Below are 10 films that contain molybdenum. For each, work function and density of states near the Fermi level were computed with r2SCAN in VASP. The structures were relaxed beforehand with PBEsol.

| crystal | crystal structure | film | work function (eV) | DOS within 0.2 eV of the Fermi level (states/eV per atom) |
|---|---|---|---|---|
| TaCo2Mo(110) | Pmmm | 6.5 Å | 4.854 | 1.17 |
| ReMo2(100) | Fmmm | 7.8 Å | 4.029 | 1.07 |
| Ru3Mo(0001) | P6_3/mmc | 6.5 Å | 4.833 | 1.01 |
| TiMoN(110) | I4_1md | 5.9 Å | 3.498 | 0.86 |
| MoP(11-20) | P6_3/mmc | 6.4 Å | 4.573 | 0.81 |
| TaMoN(100) | P4/nmm | 7.7 Å | 3.942 | 0.61 |
| NbWMoSi6(100) | Fmm2 | 4.6 Å | 4.191 | 0.60 |
| MoB(001) | Cmcm | 9.2 Å | 4.261 | 0.60 |
| TiMoN2(11-20) | P-6m2 | 3.5 Å | 3.663 | 0.50 |
| MoCS(010) | Cmc2_1 | 5.0 Å | 4.636 | 0.27 |

In this table the density of states near the Fermi level neither rises nor falls with the work function in any clear way.